Listed here are 13 crystals that contain tin together with their band gaps, as calculated in VASP at the LAK level. These calculations start from structures that had already been relaxed with r2SCAN. The mean atomic mass is not a calculated result but follows directly from the formula.

```
crystal               mean atomic mass (u)  band gap (eV)
SnSeS (P4/mbm)                       76.58            0.0
Hf6GeSnC6 (R3m)                      95.31            0.0
Sn7C (Cm)                           105.37            0.0
HgSn3Se4 (R-3m)                     109.08            0.0
SnBiSbTe4 (C2/m)                    137.12            0.0
SiGe2Sn (Pm)                         73.01            0.2
Si6GeSn (Amm2)                       44.98            0.6
CsSnI3 (P4/mbm)                     126.46            0.7
MgSn2O3 (P3m1)                       51.62            1.5
Ba4SrSn5O15 (P4/mmm)                 58.82            2.1
Zr3SnPb2O9 (P4/mmm)                  63.38            2.7
SiGe2SnO8 (Pmmm)                     35.00            2.8
KLiSn4Cl10 (I422)                    54.71            3.5
```

Crystals with a larger band gap generally have a lower mean atomic mass, though not without exception. Compare CsSnI3 and SnSeS: the band gap is larger for CsSnI3 (0.7 eV as opposed to 0.0 eV), yet the mean atomic mass of CsSnI3 is higher, at 126.46 u against 76.58 u. The same departure is seen for Zr3SnPb2O9 relative to Si6GeSn, where Zr3SnPb2O9 has the larger band gap (2.7 eV against 0.6 eV) and yet a mean atomic mass that is higher (63.38 u versus 44.98 u). The 4 crystals that contain oxygen have a mean band gap of 2.3 eV. For the remainder the mean is 0.6 eV.